Calculated values of the defect formation energy and maximum shift of a host atom for 14 point defects in crystals that contain palladium are collected in the table. The calculations used PET-MAD-S 1.6 in UPET 0.3.1.

| crystal | crystal structure | defect | defect formation energy (eV) | max. shift of a host atom (Å) |
|---|---|---|---|---|
| Al4Cu4PdSn | Cm | Al-on-Cu antisite (next to 4 Al, 3 Cu, 1 Pd and 2 Sn), cell of 30 atoms | 0.60 | 0.140 |
| AgPd2Sn | P4/mmm | He interstitial, cell of 33 atoms | 2.78 | 0.234 |
| PdPtSi2 | Pmc2_1 | Pt vacancy, −2% biaxial strain in the (001) plane, cell of 31 atoms | 1.99 | 0.225 |
| HfPdSi | Pnma | Hf vacancy, cell of 23 atoms | 3.76 | 0.078 |
| Li2AlPd | F-43m | Al vacancy, cell of 63 atoms | 1.25 | 0.712 |
| PdBi | NiAs type | Bi vacancy, cell of 31 atoms | 1.16 | 0.075 |
| Sr2Pd4SbAs2P | P4mm | Sr vacancy (17-fold site), cell of 29 atoms | 3.46 | 0.123 |
| PdTe | P4_2/m | Pd interstitial, cell of 33 atoms | 1.26 | 1.339 |
| BaPd2As2 | P4/mmm | Ba interstitial, cell of 31 atoms | 1.27 | 0.709 |
| SrPd2AsP | I4mm | P vacancy, cell of 24 atoms | 1.58 | 0.422 |
| NbPd2MoSi2 | Pmn2_1 | Si vacancy (next to 2 Mo, 3 Nb and 4 Pd), cell of 23 atoms | 2.39 | 0.168 |
| Mg4Pd3 | R-3 | Pd vacancy, cell of 27 atoms | 0.24 | 0.203 |
| Pd2Te3 | R-3 | N interstitial, cell of 41 atoms | 2.80 | 0.282 |
| LaPd2As2 | I4/mmm | La interstitial, cell of 26 atoms | 2.41 | 2.132 |

In this table, no clear link between the defect formation energy and the maximum shift of a host atom can be seen. Grouping the crystals helps here: the 3 that contain silicon have a mean defect formation energy of 2.71 eV, the rest a mean of 1.71 eV. The Si vacancy in NbPd2MoSi2 and the La interstitial in LaPd2As2 have nearly the same defect formation energy (2.39 eV and 2.41 eV), but clearly different values of maximum shift of a host atom: 0.168 Å and 2.132 Å.

Each defect is neutral, and its energy is counted for atoms exchanged with the pure elements.